Calculated mean nearest-neighbour distance and surface energy across films with (100) faces that contain cobalt

The table lists the mean nearest-neighbour distance and surface energy of 8 films with (100) faces that contain cobalt, which we calculate with PET-OMat-S in UPET 0.3.1.

| crystal | crystal structure | film | mean nearest-neighbour distance (Å) | surface energy (J/m²) |
|---|---|---|---|---|
| FeCo4(100) | C2/m | 3.6 Å | 2.4029 | 2.503 |
| CoRuSi2(100) | P2_1 | 4.6 Å | 2.3233 | 2.407 |
| CoCu2(100) | I4/mmm | 6.1 Å | 2.4193 | 1.925 |
| FeCoPd(100) | I4mm | 4.2 Å | 2.4214 | 1.895 |
| Ga3Co(100) | P4_2/mnm | 6.2 Å | 2.4179 | 1.369 |
| CoNi2Si6(100) | I4/mmm | 3.8 Å | 2.2855 | 1.351 |
| CoMoGe2(100) | P2_1 | 4.8 Å | 2.4307 | 1.174 |
| CaCo2As2(100) | I4/mmm | 6.0 Å | 2.4111 | 1.029 |

At 2.4307 Å, the mean nearest-neighbour distance of CoMoGe2(100) exceeds that of every other crystal here, and at 2.2855 Å, the mean nearest-neighbour distance of CoNi2Si6(100) falls below all the rest. Sorting by the mean nearest-neighbour distance leaves the surface energy without any clear pattern.